**Computed ionisation energy, minimum direct gap and electron affinity for a set of films with (100) faces**

The table lists 10 films with (100) faces with their ionisation energy, minimum direct gap and electron affinity, calculated with PBEsol in SIESTA 5.4.2. Prior to these calculations, all structures had been relaxed with PBE.

```
crystal,crystal structure,film,ionisation energy (eV),minimum direct gap (eV),electron affinity (eV)
TiSiO4(100),Cmmm,12.6 Å,7.56,1.278,6.3
LaAgSO(100),P4/nmm,12.3 Å,3.94,1.212,2.7
SrSnO3(100),Pnma,5.8 Å,4.88,1.763,3.2
AlGaO3(100),C2/m,11.8 Å,6.91,2.842,4.1
ZrGeO4(100),I-4m2,7.7 Å,6.60,2.827,4.0
SiGeO4(100),P2_1,4.4 Å,8.27,4.039,4.4
SrCaTi2O6(100),I-42m,10.9 Å,6.00,2.574,3.4
InCu3O2(100),P2,4.6 Å,4.46,0.891,3.6
Ge4Se5S3(100),C2,5.1 Å,5.62,1.460,4.4
GaInAs2(100),C2,14.8 Å,4.87,0.596,4.3
```

A tendency is seen for the ionisation energy to be higher in crystals whose electron affinity is larger. Against the tendency, the ionisation energy of GaInAs2(100) is lower than that of SrCaTi2O6(100) (4.87 eV against 6.00 eV), although GaInAs2(100) has the larger electron affinity (4.3 eV against 3.4 eV). Of all entries, the electron affinity is largest for TiSiO4(100), at 6.3 eV, and smallest for LaAgSO(100), at 2.7 eV.